Maximum atomic spin moment and gap between filled and empty levels of point defects in crystals that contain aluminium

Using GPAW at the HSE06@PBE level, the maximum atomic spin moment and gap between filled and empty levels were computed for 8 point defects in crystals that contain aluminium, and the table below reports them. Before these calculations, the crystal structures had been relaxed with a different method, r2SCAN.

```json
[
  {"crystal": "Al2Se3", "crystal structure": "Cc", "defect": "Al vacancy (site 2 of 2), cell of 29 atoms", "max. spin moment of an atom (μB)": 0.143, "gap between filled and empty levels (eV)": 0.470},
  {"crystal": "Al3GaP4", "crystal structure": "Cm", "defect": "Ga-on-P antisite (site 2 of 4), cell of 32 atoms", "max. spin moment of an atom (μB)": 0.249, "gap between filled and empty levels (eV)": 0.569},
  {"crystal": "AlN", "crystal structure": "zinc blende", "defect": "N interstitial, cell of 33 atoms", "max. spin moment of an atom (μB)": 0.235, "gap between filled and empty levels (eV)": 1.753},
  {"crystal": "AlCl3", "crystal structure": "–", "defect": "Al vacancy, sheet, cell of 31 atoms", "max. spin moment of an atom (μB)": 0.229, "gap between filled and empty levels (eV)": 2.084},
  {"crystal": "Al2GaF9", "crystal structure": "Cmmm", "defect": "S-doped, cell of 24 atoms", "max. spin moment of an atom (μB)": 0.478, "gap between filled and empty levels (eV)": 2.119},
  {"crystal": "AlBO3", "crystal structure": "R-3c", "defect": "4.17% P", "max. spin moment of an atom (μB)": 0.301, "gap between filled and empty levels (eV)": 2.212},
  {"crystal": "ZnAl3GaCdO8", "crystal structure": "R3m", "defect": "F interstitial, cell of 29 atoms", "max. spin moment of an atom (μB)": 0.369, "gap between filled and empty levels (eV)": 2.554},
  {"crystal": "MgAl2H8", "crystal structure": "–", "defect": "Al vacancy, sheet, cell of 43 atoms", "max. spin moment of an atom (μB)": 0.258, "gap between filled and empty levels (eV)": 2.841}
]
```

As a broad tendency, the crystals with a larger gap between filled and empty levels are also the ones with a larger maximum atomic spin moment, though not in every case. The tendency does not hold for the Al vacancy in MgAl2H8 and S-doped Al2GaF9. Here the crystal with the larger gap between filled and empty levels is the Al vacancy in MgAl2H8 (2.841 eV against 2.119 eV), but the maximum atomic spin moment of the Al vacancy in MgAl2H8 (0.258 μB) is smaller than that of S-doped Al2GaF9 (0.478 μB). The 3 crystals that contain gallium have a mean maximum atomic spin moment of 0.365 μB, while the remaining crystals average 0.233 μB. Although the gap between filled and empty levels of the Al vacancy in AlCl3 (2.084 eV) is close to that of S-doped Al2GaF9 (2.119 eV), their maximum atomic spin moment differs clearly, at 0.229 μB against 0.478 μB. The largest maximum atomic spin moment in this set belongs to S-doped Al2GaF9 (0.478 μB), and the smallest maximum atomic spin moment belongs to the Al vacancy in Al2Se3 (0.143 μB).